Here you find 12 crystals that contain palladium with their net spin moment per atom and density of states near the Fermi level, all calculated with PBEsol using the unnamed code.

```
crystal	net moment per atom (μB)	DOS within 0.2 eV of the Fermi level (states/eV per atom)
Fe2Ni4PdPt (Pmmm)	1.15	0.81
FeNi3Pd3Pt (P-4m2)	0.75	1.07
MnFe2Ni4Pd (Pmmm)	1.50	0.89
Fe5Co4Pd (P4/mmm)	2.11	0.73
Mn4Co3Pd (P4/mmm)	2.11	0.78
Co3Ni4Pd (P2/m)	1.01	1.06
MnPd2Pt2Ru3 (Pmmm)	0.15	1.20
Ni4PdPt2 (R3m)	0.52	1.60
Ni6PdPt (Pmm2)	0.59	1.82
CoPd (WC type)	1.12	1.00
CoNi2Pd (C2/m)	0.85	1.19
CoNi6Pd (R-3m)	0.70	1.55
```

If I take only the 5 crystals that contain platinum, the mean net spin moment per atom is 0.63 μB. Without them it is 1.34 μB. As a rule, where the density of states near the Fermi level is higher, the net spin moment per atom is smaller. There are exceptions, such as Ni6PdPt and MnPd2Pt2Ru3: Ni6PdPt has the higher density of states near the Fermi level (1.82 states/eV per atom against 1.20 states/eV per atom), yet its net spin moment per atom is larger (0.59 μB against 0.15 μB).